# Table of band gap and formation energy for crystals that contain gallium

Below are 9 crystals that contain gallium with their band gap and formation energy. All values were calculated with LDA using Quantum ESPRESSO 7.5.

```
crystal                band gap (eV)  formation energy (eV/atom)
AlGa2InSe6 (R3)                  0.0                      −0.518
Al3Ga5Sb3As2N3 (P3m1)            0.0                      −0.117
Ga5InP4 (R3m)                    0.0                      −0.272
Al3Ga5Sb3As5 (P3m1)              0.0                      −0.236
Ga4SbAs2P (R3m)                  0.0                      −0.243
GaSiGeO6 (P2)                    0.0                      −2.017
GaInPd4 (P-6m2)                  0.0                      −0.542
GaBP2 (R3m)                      0.3                      −0.174
Al2GaAsP2 (P3m1)                 1.1                      −0.497
```

The formation energy ranges from −2.017 eV/atom for GaSiGeO6 up to −0.117 eV/atom for Al3Ga5Sb3As2N3. Sorting by band gap doesn't bring the formation energy into any clear order here.